We calculated the mean nearest-neighbour distance and Fermi velocity of 8 crystals of two elements. The method was PBEsol, and the program was VASP.

| crystal | structure | mean nearest-neighbour distance (Å) | mean Fermi velocity (×10⁵ m/s) |
|---|---|---|---|
| In3Sb | Pmm2 | 3.18 | 8.7 |
| NaTl | Fd-3m | 3.24 | 7.0 |
| CuS | wurtzite | 2.21 | 4.5 |
| ZrAl2 | P6/mmm | 2.69 | 6.2 |
| NiCu | NiAs type | 2.47 | 3.4 |
| Al2Mo | CdI2 type | 2.60 | 4.3 |
| NiSi2 | P4/mmm | 2.36 | 6.5 |
| TlBi2 | P6/mmm | 3.28 | 10.7 |

The mean nearest-neighbour distance of TlBi2 is the largest in this set, at 3.28 Å. At the other end, CuS has a mean nearest-neighbour distance of 2.21 Å. Crystals with a higher Fermi velocity tend to have a larger mean nearest-neighbour distance. The trend is not strict. The trend does not hold for CuS and NiCu. CuS has a higher Fermi velocity than NiCu (4.5 ×10⁵ m/s and 3.4 ×10⁵ m/s). Its mean nearest-neighbour distance of 2.21 Å is still smaller than the 2.47 Å of NiCu.